For this exercise we calculated the substitution energy, distance to the site's neighbours and change in volume per atom of 11 hafnium-doped crystals with PBE, using GPAW, and collected the results in the table.

| crystal | crystal structure | defect | substitution energy (eV) | mean distance to neighbours (Å) | change in volume (%) |
|---|---|---|---|---|---|
| TaB2 | P6/mmm | Hf-doped, +0.75% biaxial strain in the (0001) plane, cell of 24 atoms | -1.10 | 2.46 | 0.6 |
| Ta5NbC6 | P2/m | Hf-doped, cell of 24 atoms | -0.80 | 2.28 | 0.9 |
| Mo | bcc | Hf-doped, cell of 32 atoms | -0.43 | 2.80 | 0.9 |
| ZrTiN2 | R-3m | Hf-doped, cell of 28 atoms | -0.10 | 2.21 | 1.7 |
| VGaC2 | R3m | Hf-doped, cell of 28 atoms | -0.02 | 2.17 | 2.4 |
| TiSi | Pnma | Hf-doped, cell of 32 atoms | 0.08 | 2.69 | 1.1 |
| Ti | fcc | Hf-doped, cell of 27 atoms | 0.21 | 2.95 | 1.1 |
| TiCo6W | P4/mmm | Hf-doped, cell of 32 atoms | 0.31 | 2.60 | 1.3 |
| LiSc2Ga2 | P4/mbm | Hf-doped, cell of 30 atoms | 0.33 | 3.20 | -0.7 |
| ZrCuSiAs | P4/nmm | Hf-doped, cell of 32 atoms | 0.36 | 2.79 | -0.1 |
| Li | bcc | Hf-doped, cell of 54 atoms | 2.07 | 3.04 | -1.0 |

Crystals with a larger distance to the site's neighbours mostly have a smaller change in volume per atom, although this is a tendency rather than a strict rule. A counterexample is found in Hf-doped Ti and Hf-doped TaB2: 2.95 Å against 2.46 Å in distance to the site's neighbours, so Hf-doped Ti has the larger distance to the site's neighbours, but 1.1 % against 0.6 % in change in volume per atom, so its change in volume per atom is larger. The change in volume per atom ranges from -1.0 % for Hf-doped Li to 2.4 % for Hf-doped VGaC2. Among the crystals that contain titanium, 4 in number, the change in volume per atom averages 1.3 %. The other crystals average 0.4 %.